**Computed volume per atom and formation energy for crystals that contain tantalum**

Using SIESTA with LDA, we computed the volume per atom and formation energy of 12 crystals that contain tantalum, and the table reports the results. The mean atomic mass is given for reference and follows from the formula, not from the calculations.

| crystal | structure | mean atomic mass (u) | volume per atom (Å³) | formation energy (eV/atom) |
|---|---|---|---|---|
| TaNbSe5 | I4mm | 95.53 | 38.282 | -0.151 |
| TaW3Te8 | Imm2 | 146.11 | 24.461 | -0.066 |
| TaGe | zinc blende | 126.79 | 23.413 | 1.131 |
| TaPt3Se7S | P3m1 | 112.59 | 20.182 | -0.475 |
| Ta3SnS8 | Imm2 | 76.50 | 18.564 | -1.074 |
| TaS2 | Pa-3 | 81.69 | 17.699 | -0.878 |
| Ta3WS8 | Imm2 | 81.93 | 17.271 | -1.351 |
| TiTaAl2 | Cmmm | 70.70 | 15.621 | -0.334 |
| K2TaNbO6 | Fm-3m | 44.80 | 12.336 | -3.159 |
| Ta3NbO8 | P2/m | 63.65 | 11.411 | -3.039 |
| Ta4NbWC2N4 | Imm2 | 90.05 | 11.140 | -1.265 |
| TaMo3N4 | P2/m | 65.60 | 9.849 | -1.236 |

The values of the volume per atom span a range between TaMo3N4, at 9.849 Å³, and TaNbSe5, at 38.282 Å³. As a rule, though not without exceptions, the crystals with the higher formation energies also show the larger volumes per atom. Compared with Ta3SnS8, TiTaAl2 has a higher formation energy (-0.334 eV/atom versus -1.074 eV/atom) but a volume per atom that is smaller (15.621 Å³ versus 18.564 Å³), contrary to the general tendency. The same kind of deviation appears for TaMo3N4 relative to K2TaNbO6, since TaMo3N4 combines a higher formation energy (-1.236 eV/atom, compared with -3.159 eV/atom) with a smaller volume per atom (9.849 Å³, compared with 12.336 Å³).